### Results for films that contain selenium: ionisation energy and mean nearest-neighbour distance

The table lists the ionisation energy and mean nearest-neighbour distance of 14 films that contain selenium. I calculated all values with PBEsol in VASP.

```
crystal            crystal structure    film  ionisation energy (eV)  mean nearest-neighbour distance (Å)
MgZn3SeS3(010)                    Cm   7.8 Å                     6.2                                2.304
InCuSe2(110)                   I-42d   8.2 Å                     5.1                                2.403
AlAgSe2(110)                   I-42d   6.3 Å                     5.8                                2.406
Zn3Te2Se(11-20)                 P3m1   6.3 Å                     5.4                                2.494
CdPbSeS(11-20)                   R3m   4.1 Å                     5.1                                2.571
MgHgTeSe(11-20)                  R3m   6.7 Å                     5.3                                2.622
CdHgTeSe(11-20)                  R3m   4.5 Å                     5.4                                2.626
MgCd2Te2Se(11-20)               P3m1   6.7 Å                     5.5                                2.662
Mg2HgTe2Se(100)                 Imm2   9.0 Å                     5.5                                2.668
InTlSe2(101)                  I4/mcm   5.2 Å                     4.7                                2.755
NaSbTeSe(11-20)                  R3m   6.3 Å                     4.6                                2.765
PbSe(110)                  rock salt   4.3 Å                     4.8                                2.816
Sn2Pb3Te3Se2(010)               Imm2  12.5 Å                     4.2                                2.941
Pb5Te3Se2(010)                  C2/m   9.5 Å                     4.5                                3.037
```

The mean nearest-neighbour distance and the ionisation energy tend to move in opposite directions in this set. MgCd2Te2Se(11-20) does not follow this: its mean nearest-neighbour distance is larger than that of InCuSe2(110) (2.662 Å against 2.403 Å), yet its ionisation energy is higher (5.5 eV against 5.1 eV). Of the crystals in the table, MgZn3SeS3(010) has the highest ionisation energy, at 6.2 eV, and Sn2Pb3Te3Se2(010) has the lowest ionisation energy, at 4.2 eV.